For 12 point defects in crystals that contain chromium we give the change in volume per atom and maximum atomic spin moment. All values were computed with rev-vdW-DF2 using VASP.

| crystal | crystal structure | defect | change in volume (%) | max. spin moment of an atom (μB) |
|---|---|---|---|---|
| CrSe2 | P6_3/mmc | 25% I, +1% biaxial strain in the (0001) plane | 3.751 | 1.04 |
| Cr2SiGeTe6 | R3 | Sn-doped, cell of 30 atoms | 2.725 | 3.03 |
| CrPtSe4 | P-3m1 | Sb-doped, cell of 24 atoms | 1.711 | 2.81 |
| CrGaS2Br2 | Pmm2 | 16.7% Hg | 1.505 | 2.80 |
| CrCl3 | R-3 | Pt-doped, cell of 32 atoms | 0.732 | 2.85 |
| CrAlCl2O2 | Pmm2 | Mn-doped, cell of 24 atoms | 0.394 | 3.75 |
| Cr2SiTe6 | P-3m1 | 12.5% Al | 0.329 | 2.72 |
| CrInCl2O2 | Pmm2 | V-doped, cell of 24 atoms | 0.274 | 2.96 |
| CrSiTe3 | R-3 | Ge-doped, cell of 30 atoms | 0.199 | 3.03 |
| CrTe2 | P-3m1 | Br-doped, cell of 27 atoms | 0.182 | 2.80 |
| TaCrS4 | P-6m2 | Mn-doped, cell of 24 atoms | 0.150 | 1.27 |
| CrAsBr | P3m1 | Se-doped, cell of 27 atoms | -3.513 | 2.56 |

Across this table, the maximum atomic spin moment gives no clear guide to the change in volume per atom. The change in volume per atom ranges from -3.513 % for Se-doped CrAsBr to 3.751 % for CrSe2 with 25% I.